Below are calculated values of Poisson's ratio, transverse speed of sound and density for 8 crystals that contain tantalum. All calculations used r2SCAN in the unnamed code.

```json
[
  {"crystal": "Ta2VB6", "structure": "R-3m", "Poisson's ratio": 0.205, "transverse speed of sound (km/s)": 4.71, "density (g/cm³)": 10.081},
  {"crystal": "TaNiSi", "structure": "half-Heusler", "Poisson's ratio": 0.321, "transverse speed of sound (km/s)": 2.87, "density (g/cm³)": 9.968},
  {"crystal": "Ta2NbSiC4", "structure": "P3m1", "Poisson's ratio": 0.318, "transverse speed of sound (km/s)": 3.24, "density (g/cm³)": 8.391},
  {"crystal": "Ta3Mo3C4N2", "structure": "P2", "Poisson's ratio": 0.234, "transverse speed of sound (km/s)": 4.37, "density (g/cm³)": 11.735},
  {"crystal": "TaNb2C3", "structure": "P-3m1", "Poisson's ratio": 0.220, "transverse speed of sound (km/s)": 4.70, "density (g/cm³)": 9.949},
  {"crystal": "Ta8NiPt3", "structure": "P422", "Poisson's ratio": 0.307, "transverse speed of sound (km/s)": 2.53, "density (g/cm³)": 16.970},
  {"crystal": "TaAg2Pt2", "structure": "Cm", "Poisson's ratio": 0.329, "transverse speed of sound (km/s)": 2.13, "density (g/cm³)": 16.115},
  {"crystal": "TaW2C3", "structure": "P-6m2", "Poisson's ratio": 0.232, "transverse speed of sound (km/s)": 3.98, "density (g/cm³)": 15.062}
]
```

TaAg2Pt2 has the highest Poisson's ratio in the table, 0.329, and Ta2VB6 the lowest, 0.205. Sorting by transverse speed of sound shows a tendency: a higher transverse speed of sound is usually paired with a lower Poisson's ratio. One exception is TaNiSi against Ta8NiPt3: TaNiSi has the higher transverse speed of sound (2.87 km/s against 2.53 km/s), yet its Poisson's ratio is higher (0.321 against 0.307).